# Calculated density and volume per atom for crystals that contain tellurium

Values of density and volume per atom for 13 crystals that contain tellurium are given below. They were computed with VASP using PBE. Mean atomic mass is derived from the formula, not from the calculations.

| crystal | density (g/cm³) | mean atomic mass (u) | volume per atom (Å³) |
|---|---|---|---|
| Pt3Te (Cu3Au type) | 16.7 | 178.21 | 17.7 |
| OsTe (Fd-3m) | 13.7 | 158.91 | 19.3 |
| Bi6Te (P1) | 9.3 | 197.35 | 35.3 |
| Nb3MoTe2 (P-3m1) | 9.3 | 104.98 | 18.8 |
| Si3Bi2Te2 (R-3m) | 7.1 | 108.20 | 25.3 |
| Sn2TeS (R-3m) | 5.8 | 99.27 | 28.6 |
| LaTe4 (P-43m) | 5.5 | 129.86 | 39.1 |
| Zn5CdTe6 (P-4m2) | 5.5 | 100.41 | 30.6 |
| P2Te (Cmcm) | 5.1 | 63.18 | 20.6 |
| SiTe2S6 (Fm-3m) | 4.6 | 52.85 | 19.3 |
| Si5Te (P4/mmm) | 4.1 | 44.67 | 18.1 |
| TeSe3 (ReO3 type) | 3.9 | 91.13 | 38.8 |
| Mg3Te2 (P6/mmm) | 3.0 | 65.62 | 36.0 |

In most cases, the higher the mean atomic mass, the higher the density. LaTe4 departs from the tendency relative to Nb3MoTe2: mean atomic mass 129.86 u against 104.98 u, density 5.5 g/cm³ against 9.3 g/cm³. Its density is thus lower although its mean atomic mass is higher.

Volume per atom: 39.1 Å³ for LaTe4, 18.8 Å³ for Nb3MoTe2. This difference outweighs the heavier atoms of LaTe4, which is therefore the less dense crystal. Among the crystals listed, density is highest for Pt3Te and lowest for Mg3Te2, with 16.7 g/cm³ and 3.0 g/cm³ respectively.